This table contains 15 point defects in crystals that contain silicon together with their gap between filled and empty levels and maximum atomic spin moment. None of the values were taken from elsewhere, since I calculated all of them with PBEsol in VASP.

```
crystal,crystal structure,defect,gap between filled and empty levels (eV),max. spin moment of an atom (μB)
K2Ag2SiGeO6,C2,"Ni-doped, cell of 36 atoms",0.4,0.874
TiSi2O6,C2,"Nb-doped, cell of 36 atoms",0.1,0.629
HfSiO4,I4_1/amd,"Rh-doped, cell of 48 atoms",0.2,0.564
SiGe2SnO8,Cmmm,"Ge vacancy, cell of 23 atoms",0.0,0.485
Y2Si2O7,C2/m,"Hf-doped, cell of 33 atoms",0.0,0.421
ThHfSi2O8,I-4m2,"P-doped, cell of 36 atoms",0.6,0.305
Si2SnN4,Pm,"Sb-doped, cell of 28 atoms",0.0,0.287
FeSi,P2_13,"Co-doped, cell of 32 atoms",0.0,0.286
Mg2SiSnN4,I-4,"Mg-on-Si antisite, cell of 32 atoms",0.0,0.236
ZnSi2SnO7,C2,"Sb-doped, cell of 33 atoms",0.0,0.210
Zn4SiGeO8,I-4,"Zn vacancy, cell of 27 atoms",0.0,0.207
Si3CO8,C2,"Al-doped, cell of 48 atoms",0.0,0.192
CdCu2SiS4,Pmn2_1,"Sb-doped, cell of 32 atoms",0.0,0.116
Si3N4,P6_3/m,"N vacancy (site 2 of 2), cell of 27 atoms",0.0,0.101
Si2Ge,C2/m,"Ge vacancy, cell of 35 atoms",0.0,0.009
```

At the top of the range for maximum atomic spin moment is Ni-doped K2Ag2SiGeO6 with 0.874 μB, and at the bottom is the Ge vacancy in Si2Ge with 0.009 μB. As far as I can see, the maximum atomic spin moment tends to be larger where the gap between filled and empty levels is larger, with some exceptions.

An example that breaks the pattern is P-doped ThHfSi2O8 compared with Nb-doped TiSi2O6. Its gap between filled and empty levels (0.6 eV) is larger than that of Nb-doped TiSi2O6 (0.1 eV), and still its maximum atomic spin moment (0.305 μB) is smaller than the 0.629 μB of Nb-doped TiSi2O6. Averaged over the 9 crystals that contain oxygen, the maximum atomic spin moment is 0.432 μB. For the remaining crystals the average is 0.172 μB.